Using Quantum ESPRESSO 7.5 at the PBE level, we have calculated the minimum direct gap and electronic permittivity of 6 crystals of two elements. The results are collected in the table below. The calculations employ structures relaxed in advance with PBE+D3(BJ). The mean atomic mass requires no calculation, as it is fixed by the chemical formula.

| crystal | structure | mean atomic mass (u) | minimum direct gap (eV) | electronic relative permittivity |
|---|---|---|---|---|
| WS2 | P6_3/mmc | 82.65 | 1.8 | 11.635 |
| MoS2 | P6_3/mmc | 53.36 | 1.7 | 12.763 |
| MgCl2 | R-3m | 31.74 | 5.6 | 2.890 |
| MgCl2 | CdI2 type | 31.74 | 5.6 | 2.895 |
| SiS2 | CdI2 type | 30.74 | 2.0 | 7.100 |
| SiS2 | Ibam | 30.74 | 3.0 | 4.290 |

The minimum direct gap and the electronic permittivity broadly move in opposite directions: where the former is larger, the latter is usually lower.